Computed Poisson's ratio and density of crystals of three elements

For 11 crystals of three elements, we calculated Poisson's ratio and density with r2SCAN as implemented in GPAW, and the results are collected below.

```
crystal,Poisson's ratio,density (g/cm³)
LiGa2Au (Heusler),0.42,9.00
ZnCd2Se3 (I-4m2),0.35,5.48
Mg2MnIn (Heusler),0.34,4.48
AlGaCo (half-Heusler),0.33,5.83
Li2InNi (F-43m),0.29,5.31
Al2SbAs (P3m1),0.26,3.99
Al4SbAs3 (P-43m),0.26,3.86
BaSr3S4 (Pm-3m),0.24,3.75
RbLiS (P6_3/mmc),0.21,2.73
Si2Ge5C (P-42m),0.21,4.67
NaLiS (P6_3/mmc),0.21,1.94
```

If we split the table, the 3 crystals that contain sulfur average 0.22 in Poisson's ratio, the remaining ones 0.31. On the whole, the density follows the Poisson's ratio: a crystal with a higher Poisson's ratio usually has a higher density.

Look at Al4SbAs3 and Si2Ge5C to see that the rule is not strict: Al4SbAs3 has a higher Poisson's ratio (0.26 against 0.21), but a lower density (3.86 g/cm³ against 4.67 g/cm³). The same thing happens with Mg2MnIn and Li2InNi. Here Mg2MnIn has the higher Poisson's ratio, 0.34 against 0.29, yet its density is lower: 4.48 g/cm³ for Mg2MnIn and 5.31 g/cm³ for Li2InNi.